7 sheets that contain tellurium, each with its minimum direct gap, effective hole mass, in-plane Young's modulus and effective electron mass. The numbers come from my r2SCAN calculations in VASP.

| crystal | minimum direct gap (eV) | hole mass (mₑ) | in-plane Young's modulus (N/m) | electron mass (mₑ) |
|---|---|---|---|---|
| BiTeI | 2.2 | 0.767 | 27.9 | 0.21 |
| YTeI | 2.9 | 0.646 | 30.7 | 0.72 |
| BaBi2Te4 | 1.6 | 0.592 | 62.4 | 0.14 |
| Al2TeSe | 2.5 | 0.253 | 68.2 | 0.43 |
| PtTe2 | 1.3 | 0.468 | 69.1 | 0.38 |
| PbBi2Te4 | 1.5 | 0.281 | 73.3 | 0.11 |
| PbSb2Te4 | 1.2 | 0.279 | 78.5 | 0.11 |

The minimum direct gap and the in-plane Young's modulus tend to move in opposite directions here. YTeI and BiTeI go against this. YTeI has the larger minimum direct gap (2.9 eV against 2.2 eV), yet its in-plane Young's modulus is higher: 30.7 N/m against 27.9 N/m. The minimum direct gap is largest for YTeI, with 2.9 eV, and smallest for PbSb2Te4, with 1.2 eV.